## The mean nearest-neighbour distance, effective hole mass and effective electron mass of crystals that contain indium

Here we turn to 12 crystals that contain indium. Their mean nearest-neighbour distance, effective hole mass and effective electron mass, as calculated with PBE+D3(BJ) in Quantum ESPRESSO, are listed in the table that follows.

| crystal | mean nearest-neighbour distance (Å) | hole mass (mₑ) | electron mass (mₑ) |
|---|---|---|---|
| InBSbP (R3m) | 2.1892 | 0.2 | 0.323 |
| InClO (Pmmn) | 2.2780 | 1.4 | 0.328 |
| Ga3InS4 (P3m1) | 2.3943 | 0.4 | 0.182 |
| GaInSeS (Cm) | 2.4488 | 0.3 | 0.225 |
| Ga3InSe4 (P3m1) | 2.5151 | 0.2 | 0.092 |
| Ga4In4Se7S (P3m1) | 2.5482 | 0.2 | 0.088 |
| In4SeS3 (P3m1) | 2.5631 | 0.2 | 0.120 |
| GaInSe2 (R3m) | 2.5690 | 0.1 | 0.072 |
| In2SeS (P-3m1) | 2.5951 | 0.2 | 0.100 |
| In4Se3S (P-6m2) | 2.6274 | 0.1 | 0.076 |
| In2PBr (R3m) | 2.7105 | 0.7 | 0.193 |
| InBi3Se3S3 (R3m) | 2.7866 | 0.6 | 0.180 |

In the table, InClO has the largest effective electron mass and GaInSe2 the smallest, with values of 0.328 mₑ and 0.072 mₑ respectively. The table suggests that the effective hole mass generally follows the effective electron mass: crystals whose effective electron mass is larger mostly have an effective hole mass that is larger too. Looking closely, InBSbP and InBi3Se3S3 do not fit the pattern. The effective electron mass is 0.323 mₑ for InBSbP and 0.180 mₑ for InBi3Se3S3, while the effective hole mass is 0.2 mₑ for InBSbP and 0.6 mₑ for InBi3Se3S3, so the effective hole mass of InBSbP is smaller. For the 8 crystals that contain selenium, the mean effective electron mass is 0.119 mₑ, and for all the others it is 0.257 mₑ. A similar effective electron mass does not guarantee a similar effective hole mass. For InBSbP and InClO the effective electron mass is 0.323 mₑ and 0.328 mₑ, but the effective hole mass is 0.2 mₑ and 1.4 mₑ.